This entry collects calculated values of the substitution energy and change in volume per atom for 15 zirconium-doped crystals. All calculations were carried out in Quantum ESPRESSO at the PBEsol level.

```
crystal   crystal structure                                                              defect  substitution energy (eV)  change in volume (%)
YAlO3                  Imma                                          Zr-doped, cell of 40 atoms                      2.97                  -0.3
K2TaNbO6             P4/mmm                                          Zr-doped, cell of 40 atoms                      1.01                   1.8
TiW2              CdI2 type                                          Zr-doped, cell of 27 atoms                      0.68                   1.1
HfTi2O6                  C2                                          Zr-doped, cell of 36 atoms                      0.25                   0.1
HfTaC2                 R-3m                                          Zr-doped, cell of 28 atoms                      0.15                   0.3
HfTiS4                 Cmmm                                          Zr-doped, cell of 24 atoms                      0.10                   0.2
Hf3C2N               I4/mmm                                          Zr-doped, cell of 30 atoms                      0.07                   0.2
GaN                wurtzite                                          Zr-doped, cell of 36 atoms                      0.06                   3.0
Hf2TiC3               P-3m1                                          Zr-doped, cell of 24 atoms                     -0.03                   2.1
Nb2Cr2CN               P4mm                                          Zr-doped, cell of 24 atoms                     -0.19                   1.2
NbN                 WC type                                          Zr-doped, cell of 36 atoms                     -0.29                   0.6
NbRu2Mo              P4/mmm                                          Zr-doped, cell of 32 atoms                     -0.34                   0.8
ScRu              CsCl type                                          Zr-doped, cell of 32 atoms                     -0.57                   0.4
TaNbC2                 P3m1                                          Zr-doped, cell of 48 atoms                     -0.64                   0.6
BaTiO3                  R3m  Zr-doped, +1% biaxial strain in the (0001) plane, cell of 35 atoms                     -0.82                   0.8
```

The change in volume per atom does not appear to follow the substitution energy in any systematic way for the crystals listed here. At the upper end of the change in volume per atom values stands Zr-doped GaN, with 3.0 %. At the lower end stands Zr-doped YAlO3, with -0.3 %.

The energies listed apply to neutral defects, where atoms are exchanged with the pure elements.